Films that contain calcium: minimum direct gap, ionisation energy and electron affinity

Below are the minimum direct gap, ionisation energy and electron affinity of 9 films that contain calcium. Each value was computed with PBEsol in the unnamed code.

```
crystal	crystal structure	film	minimum direct gap (eV)	ionisation energy (eV)	electron affinity (eV)
CsCaBr3(10-10)	P6_3/mmc	20.0 Å	4.19	6.1	1.91
Ca6Zn4S5F10(11-20)	–	10 Å, Zn at the surface	2.56	6.5	3.96
SrCaTi2O6(100)	I-42m	8.1 Å	2.49	6.2	3.71
Ca6Pb4S5F10(11-20)	–	10 Å, Pb at the surface	2.31	5.0	2.77
SrCaTe2(110)	P4/mmm	16.2 Å	1.59	4.5	2.93
Ca2NCl(11-20)	R-3m	10.9 Å	1.42	3.0	1.62
CaPbH4(100)	Pmn2_1	7.2 Å	1.35	4.2	3.24
CaMg2Sb2(10-11)	P-3m1	17.7 Å	0.96	4.9	4.12
CaCu2O3(100)	Pmmn	8.1 Å	0.45	4.3	3.88
```

Of the crystals listed, Ca6Zn4S5F10(11-20) has the highest ionisation energy, 6.5 eV, and Ca2NCl(11-20) has the lowest, 3.0 eV. Crystals with a higher ionisation energy tend to have a larger minimum direct gap. Compare CaMg2Sb2(10-11) (ionisation energy 4.9 eV, minimum direct gap 0.96 eV) with Ca2NCl(11-20) (ionisation energy 3.0 eV, minimum direct gap 1.42 eV). The ionisation energy is higher for CaMg2Sb2(10-11), but the minimum direct gap is smaller, contrary to the tendency. Although the ionisation energy of CsCaBr3(10-10) (6.1 eV) is close to that of SrCaTi2O6(100) (6.2 eV), the minimum direct gap of CsCaBr3(10-10) is 4.19 eV, clearly different from the 2.49 eV of SrCaTi2O6(100).